Each of the 10 crystals that contain platinum in this table has its bulk modulus and Debye temperature from an EAM calculation run in LAMMPS.

```
crystal	bulk modulus (GPa)	elastic Debye temperature (K)
NiPd2Pt2 (Cm)	252.7	286
CoNiPt4 (P4/mmm)	244.0	272
CoPt (P4/mmm)	236.3	289
CoPt (Pmma)	224.8	255
ZrPt8 (I4/mmm)	205.1	169
Fe2PdPt (Cmmm)	193.8	299
Fe3Pd4Pt (Pmmm)	181.7	315
Ta3Pt (Pm-3n)	177.0	222
Fe2NiPt (P4/mmm)	173.2	266
Fe2Ni4PdPt (Pmmm)	167.3	323
```

In this table, bulk modulus and Debye temperature show no clear relation.